What you see in the table are the minimum direct gaps of 13 crystals of two elements, calculated with PBE using GPAW. The crystal structures were relaxed beforehand with LDA, and these calculations start from those structures. The mean atomic mass is just the formula's atomic masses averaged, so it is not an output of the calculations.

| crystal | structure | mean atomic mass (u) | minimum direct gap (eV) |
|---|---|---|---|
| SiO2 | C222_1 | 20.03 | 5.767 |
| SiO2 | P3_121 | 20.03 | 6.317 |
| SiO2 | fluorite | 20.03 | 2.051 |
| PbTe | rock salt | 167.40 | 0.713 |
| Na2O | Pn-3m | 20.66 | 0.720 |
| In2Se3 | P6_1 | 93.31 | 1.079 |
| SnO2 | P3_121 | 50.24 | 1.588 |
| SiGe | P3m1 | 50.36 | 0.534 |
| TiO2 | I4_1/amd | 26.62 | 2.549 |
| CaF2 | fluorite | 26.02 | 7.978 |
| CdSe | zinc blende | 95.69 | 0.704 |
| Si3N4 | P31c | 20.04 | 4.802 |
| GeO2 | P3_121 | 34.88 | 3.738 |

If you sort by minimum direct gap, the mean atomic mass tends to drop as you go along. It is a tendency, not a strict rule. CaF2 and SiO2 (fluorite) go against the trend. CaF2 has the larger minimum direct gap of the two (7.978 eV versus 2.051 eV), but its mean atomic mass of 26.02 u is higher than the 20.03 u we get for SiO2 (fluorite). Comparing GeO2 with Na2O likewise goes against the trend. With 3.738 eV, GeO2 has a larger minimum direct gap than Na2O at 0.720 eV, but GeO2 ends up with a mean atomic mass of 34.88 u, which is higher than the 20.66 u we get for Na2O. If you scan the minimum direct gap column, the top value belongs to CaF2 with 7.978 eV and the bottom value to SiGe with 0.534 eV.